Here is what I got for 10 crystals that contain oxygen. The table lists their elastic constant C11 and maximum zone-centre phonon frequency without LO shift, all calculated with MACE-MPA-0+D3(BJ) in MACE 0.3.16.

| crystal | structure | C11 (GPa) | max. phonon at Γ, no LO shift (cm⁻¹) |
|---|---|---|---|
| LuYO3 | R32 | 270.45 | 588.08 |
| Li2TaVO6 | R-3 | 291.81 | 857.61 |
| ScAlAg2O4 | P-6m2 | 231.79 | 661.77 |
| Sc2CdSnO6 | P-6m2 | 216.35 | 623.78 |
| LaLuO3 | P-3m1 | 181.21 | 530.65 |
| CaZnO2 | R3m | 135.57 | 495.47 |
| LaNbSi2O8 | I-4m2 | 300.83 | 1006.27 |
| Li2NbVO6 | R-3 | 271.99 | 843.25 |
| Al2GaInO6 | P-3m1 | 299.48 | 725.03 |
| TiPbTeO2 | P4/mmm | 191.08 | 316.02 |

I get the highest elastic constant C11 for LaNbSi2O8, 300.83 GPa, and the lowest elastic constant C11 for CaZnO2, 135.57 GPa. The elastic constant C11 and the maximum zone-centre phonon frequency without LO shift follow each other fairly well: a higher elastic constant C11 mostly means a higher maximum zone-centre phonon frequency without LO shift, with some exceptions. It doesn't hold for every pair. For LuYO3 I get an elastic constant C11 of 270.45 GPa and a maximum zone-centre phonon frequency without LO shift of 588.08 cm⁻¹, for ScAlAg2O4 an elastic constant C11 of 231.79 GPa and a maximum zone-centre phonon frequency without LO shift of 661.77 cm⁻¹, so LuYO3 has the higher elastic constant C11 but its maximum zone-centre phonon frequency without LO shift is lower. LaNbSi2O8 and Al2GaInO6 have nearly the same elastic constant C11 (300.83 GPa and 299.48 GPa), but their maximum zone-centre phonon frequency without LO shift differs clearly: 1006.27 cm⁻¹ against 725.03 cm⁻¹.

Whether all of these crystals can be made is not something these calculations show. Some of them exist only on paper.